**Estimated Vickers hardness and maximum zone-centre phonon frequency without LO shift of crystals that contain boron**

Here we look at 11 crystals that contain boron. Their estimated Vickers hardness and maximum zone-centre phonon frequency without LO shift were calculated in Quantum ESPRESSO with PBE, and the table below shows the results.

```
crystal	structure	estimated Vickers hardness (GPa)	max. phonon at Γ, no LO shift (cm⁻¹)
BN	zinc blende	57.62	1029.17
B4PN3	P-43m	39.34	1152.52
B4PN3	Cm	39.16	1043.69
B2PN	P3m1	27.90	952.88
B2PN	R3m	27.56	969.51
Al2B3PN4	Imm2	25.88	994.34
BSb	zinc blende	12.80	582.26
AlB2SbP2	P3m1	11.21	690.18
Al2B3As5	C2	10.80	606.46
InBP2	P-4m2	8.25	627.85
In3BP4	P-43m	5.97	514.76
```

The estimated Vickers hardness ranges from 5.97 GPa for In3BP4 up to 57.62 GPa for BN. As a rule, though not without exceptions, the crystals whose estimated Vickers hardness is higher are also those whose maximum zone-centre phonon frequency without LO shift is higher. Not every pair follows the trend. Compare B2PN (P3m1) and Al2B3PN4: the estimated Vickers hardness is 27.90 GPa for B2PN (P3m1) and 25.88 GPa for Al2B3PN4, while the maximum zone-centre phonon frequency without LO shift is 952.88 cm⁻¹ and 994.34 cm⁻¹, so here the maximum zone-centre phonon frequency without LO shift is lower for the crystal whose estimated Vickers hardness is higher. Averaged over the 6 crystals that contain nitrogen, the estimated Vickers hardness comes to 36.24 GPa, compared with 9.81 GPa for the rest of the table.